# Computed minimum direct gap and isotopically pure lattice thermal conductivity at 300 K of crystals of space group R-3m

For 7 crystals of space group R-3m, I calculated the minimum direct gap and isotopically pure lattice thermal conductivity at 300 K with rev-vdW-DF2 in VASP, and the results are in the table below.

```
crystal,minimum direct gap (eV),"lattice thermal conductivity at 300 K, single isotopes (W/(m K))"
BeTe,2.69,18.4
InS,0.59,9.1
BS,3.18,149.4
AlS,2.50,26.3
MgTe,2.00,5.6
GaS,1.38,20.2
ZnTe,0.75,3.8
```

BS has the largest minimum direct gap in the table, at 3.18 eV, and InS the smallest, at 0.59 eV. On the whole, the minimum direct gap rises with the isotopically pure lattice thermal conductivity at 300 K in this table. InS and MgTe go the other way. The isotopically pure lattice thermal conductivity at 300 K is 9.1 W/(m K) for InS and 5.6 W/(m K) for MgTe, so higher for InS, but the minimum direct gap of InS is smaller, 0.59 eV against 2.00 eV.